The following table gives the band gaps for 7 crystals of space group P-1 that contain oxygen. The values are results of LAK calculations run in VASP. The underlying structures are those obtained from an earlier relaxation with r2SCAN. The mean atomic mass in the table is not a calculated result but follows directly from the chemical formula.

```
crystal    mean atomic mass (u)  band gap (eV)
NaSb3H2O9                  35.6            2.6
NaAs3H2O9                  26.3            3.8
NaP3H2O9                   17.5            6.5
V2GaBiO8                   42.4            2.3
MgGe2O5                    31.2            3.7
V2AlBiO8                   38.8            2.3
ZnGe2O5                    36.3            3.1
```

Along the series NaP3H2O9 6.5 eV, NaAs3H2O9 3.8 eV, NaSb3H2O9 2.6 eV, in which a single element is replaced by the next one down its group, the band gap falls at each step. The data suggest an inverse link between band gap and mean atomic mass, in the sense that a lower mean atomic mass is mostly found together with a larger band gap. The trend does not hold for all pairs. The band gap of ZnGe2O5 is larger than that of NaSb3H2O9 (3.1 eV against 2.6 eV), but its mean atomic mass is higher (36.3 u against 35.6 u). Separating out the 3 crystals that contain sodium gives a mean band gap of 4.3 eV for this subset and 2.9 eV for the others.